14 films with (100) faces with their surface energy and mean nearest-neighbour distance, calculated with MACE-MPA-0 in MACE 0.3.16.

\begin{tabular}{lrrrr}
\hline
crystal & crystal structure & film & surface energy (J/m²) & mean nearest-neighbour distance (Å) \\
\hline
LuNi2B2C(100) & I4/mmm & 7.0 Å & 2.030 & 1.84 \\
PtIrO4(100) & Cmmm & 12.9 Å & 0.877 & 1.99 \\
Cr2AlB2(100) & Cmmm & 7.3 Å & 2.975 & 2.00 \\
ZrHfO4(100) & Cmmm & 10.4 Å & 0.958 & 2.04 \\
Na3BiO4(100) & I-42m & 7.9 Å & 0.659 & 2.12 \\
Si5Ge4C(100) & Imm2 & 3.7 Å & 0.733 & 2.15 \\
CaGeBP(100) & P4/nmm & 8.0 Å & 0.581 & 2.19 \\
Co2NiSi6(100) & Immm & 5.6 Å & 1.483 & 2.30 \\
CoRuSiGe(100) & P2\_1 & 4.6 Å & 1.745 & 2.38 \\
TiNbP2(100) & Imm2 & 8.3 Å & 2.351 & 2.46 \\
Cu2As(100) & P4/nmm & 7.5 Å & 0.718 & 2.47 \\
In5AsP4(100) & I-4m2 & 4.2 Å & 0.466 & 2.52 \\
TaWMo(100) & Fmm2 & 6.4 Å & 3.523 & 2.63 \\
Al5Ag(100) & C2/m & 14.0 Å & 0.705 & 2.83 \\
\hline
\end{tabular}

No clear link between mean nearest-neighbour distance and surface energy appears here.